Calculated maximum atomic spin moments for crystals of space group C2/m

Below are maximum atomic spin moments for 7 crystals of space group C2/m. The values come from AM05 calculations run in SIESTA 5.4.2. All crystals were relaxed with PBEsol first. The mean atomic mass is not a calculated result. It follows from the formula.

```
crystal    mean atomic mass (u)  max. spin moment of an atom (μB)
Fe4Ni                      56.4                              2.42
CoCu                       61.2                              1.50
TiCr2S4                    40.0                              2.59
Fe3Ni2                     57.0                              2.51
CrAgS2                     56.0                              2.51
La2MnSnO6                  54.7                              4.39
Li2FeCoO4                  24.1                              3.77
```

As a rule, where the maximum atomic spin moment is larger, the mean atomic mass is lower. Against the trend, Fe3Ni2 has a larger maximum atomic spin moment than Fe4Ni, 2.51 μB against 2.42 μB, and a mean atomic mass that is higher, 57.0 u against 56.4 u. The maximum atomic spin moment ranges from 1.50 μB for CoCu to 4.39 μB for La2MnSnO6.